**Table of maximum shift of a host atom and outward shift of the neighbours for point defects in crystals that contain magnesium**

VASP 6.6.1 calculations with PBE gave the maximum shift of a host atom and outward shift of the neighbours of the 15 point defects in crystals that contain magnesium tabulated below.

| crystal | crystal structure | defect | max. shift of a host atom (Å) | mean outward shift of neighbours (Å) |
|---|---|---|---|---|
| MgH2 | Pbcn | Mg vacancy, cell of 23 atoms | 2.64 | 0.3 |
| SrMg2Sb2 | P-3m1 | Sb-on-Mg antisite, cell of 30 atoms | 0.21 | 0.2 |
| MgZn5O6 | R3 | O vacancy (site 4 of 4), cell of 23 atoms | 0.25 | -0.2 |
| MgZnO2 | Cmmm | Mg vacancy, cell of 31 atoms | 0.30 | 0.2 |
| MgZnCdO3 | P3m1 | Cd-on-Mg antisite, cell of 24 atoms | 0.12 | 0.1 |
| MgSnP2 | I-42d | Mg-on-Sn antisite, cell of 32 atoms | 0.08 | 0.0 |
| Mg3Al2N4 | C2/c | Al-on-Mg antisite (6-fold site), cell of 36 atoms | 0.17 | 0.0 |
| MgHfOs2C4 | P4mm | C vacancy (site 2 of 4), cell of 31 atoms | 0.17 | -0.2 |
| Mg3HgO4 | Cmmm | Hg vacancy, cell of 31 atoms | 0.13 | 0.0 |
| MgCdSn2O6 | R3 | Mg vacancy, cell of 39 atoms | 0.16 | 0.1 |
| MgZnTe2 | Pmn2_1 | Mg vacancy, cell of 31 atoms | 0.26 | -0.2 |
| Na2MgPb | P6_3/mmc | Na vacancy, cell of 31 atoms | 0.57 | -0.2 |
| MgZnCd2Te4 | I-4 | Cd-on-Zn antisite, cell of 32 atoms | 0.15 | 0.1 |
| Mg2CoO4 | spinel | Mg-on-Co antisite, cell of 28 atoms | 0.15 | 0.1 |
| La2Mg17 | P6_3/mmc | La vacancy (18-fold site), cell of 37 atoms | 0.16 | 0.0 |

Of these crystals, the Mg vacancy in MgH2 has the largest maximum shift of a host atom, at 2.64 Å, and the Mg-on-Sn antisite in MgSnP2 the smallest maximum shift of a host atom, at 0.08 Å. Across these crystals, maximum shift of a host atom and outward shift of the neighbours vary without a clear connection.